The table lists the lattice parameter b, lattice parameter a and minimum direct gap of 8 crystals of space group I2_12_12_1 that contain phosphorus, calculated with r2SCAN in VASP.

\begin{tabular}{lrrr}
\hline
crystal & b (Å) & a (Å) & minimum direct gap (eV) \\
\hline
MgSnBiP & 6.376 & 6.0711 & 0.266 \\
ZnSnAsP & 5.763 & 5.7385 & 0.756 \\
MgSnSbP & 6.284 & 6.1136 & 0.805 \\
MgSnAsP & 6.022 & 5.9491 & 1.367 \\
CdSiAsP & 5.844 & 5.7623 & 1.501 \\
MgSiAsP & 5.848 & 5.7712 & 1.558 \\
CaSiAsP & 6.720 & 6.6838 & 1.798 \\
AlGaAsP & 5.569 & 5.5685 & 1.867 \\
\hline
\end{tabular}

Crystals with a larger lattice parameter a generally have a larger lattice parameter b as well. MgSnSbP and MgSnBiP are one exception. MgSnSbP has the larger lattice parameter a of the two, 6.1136 Å compared with 6.0711 Å, while its lattice parameter b, 6.284 Å, is smaller than that of MgSnBiP, 6.376 Å.